# Computed electron affinity, ionisation energy and band gap, films with (100) faces that contain hydrogen

This table holds electron affinity, ionisation energy and band gap of 6 films with (100) faces that contain hydrogen, all worked out by calculation in GPAW with LDA. Geometries come from an earlier relaxation with PBEsol.

```
crystal         crystal structure                     film  electron affinity (eV)  ionisation energy (eV)  band gap (eV)
KNa2H3S3(100)                   –   11 Å, K at the surface                     1.3                     4.0           2.71
NaHS(100)                       –  11 Å, Na at the surface                     2.4                     5.2           2.76
Na2LiH3S3(100)                  –  11 Å, Li at the surface                     3.1                     5.9           2.78
Na2AgH3S3(100)                  –  11 Å, Ag at the surface                     4.4                     5.9           1.49
MgH2(100)                  rutile                   20.1 Å                     3.2                     6.1           2.91
Mg3H2Cl4(100)              I4/mmm                   14.6 Å                     3.8                     7.5           3.67
```

A higher ionisation energy tends to go with a larger band gap, though not in every case. Na2AgH3S3(100) goes against this. Its ionisation energy is higher than that of NaHS(100) (5.9 eV against 5.2 eV), yet its band gap is smaller (1.49 eV against 2.76 eV). The band gap ranges from 1.49 eV for Na2AgH3S3(100) to 3.67 eV for Mg3H2Cl4(100).